Calculated lattice parameter a, Young's modulus and effective electron mass of crystals of space group Pm-3m that contain nitrogen

For 6 crystals of space group Pm-3m that contain nitrogen we calculated the lattice parameter a, Young's modulus and effective electron mass with PBEsol, using VASP, and collected the results in the table below.

```
crystal   a (Å)  Young's modulus (GPa)  electron mass (mₑ)
Mg3H3N   4.1894                    170                 0.5
Al4PN3   4.3661                    371                 0.3
Ca3PN    4.6700                    133                 0.3
Ca3AsN   4.7106                    130                 0.2
Ca3SbN   4.8110                    124                 0.1
Ca3BiN   4.8496                    118                 0.1
```

As a rule, the lattice parameter a is smaller where the effective electron mass is larger. This is a tendency, not a strict law.